We calculated band gaps for 10 crystals that contain yttrium with revTPSS in VASP, and the results are collected in the table below. Before these calculations, the structures were relaxed with a different method, PBE. Keep in mind that the mean atomic mass is taken from the formula rather than calculated.

| crystal | structure | mean atomic mass (u) | band gap (eV) |
|---|---|---|---|
| YAl8Cu4 | I4/mmm | 43 | 0.00 |
| YClO | P4/nmm | 47 | 5.15 |
| YScInN3 | I4mm | 48 | 0.67 |
| Y2AlIn2N5 | Imm2 | 50 | 1.31 |
| LaLuY2O6 | P3m1 | 59 | 4.02 |
| YS | rock salt | 60 | 0.00 |
| LuYO3 | R-3c | 62 | 3.66 |
| RbCaYTe3 | Cmcm | 100 | 1.50 |
| CsCaYTe3 | Cmcm | 107 | 1.57 |
| YBi | rock salt | 149 | 0.00 |

Averaged over the 3 crystals that contain oxygen, the band gap is 4.28 eV. The others average 0.72 eV. There is no obvious pattern connecting band gap with mean atomic mass in the table.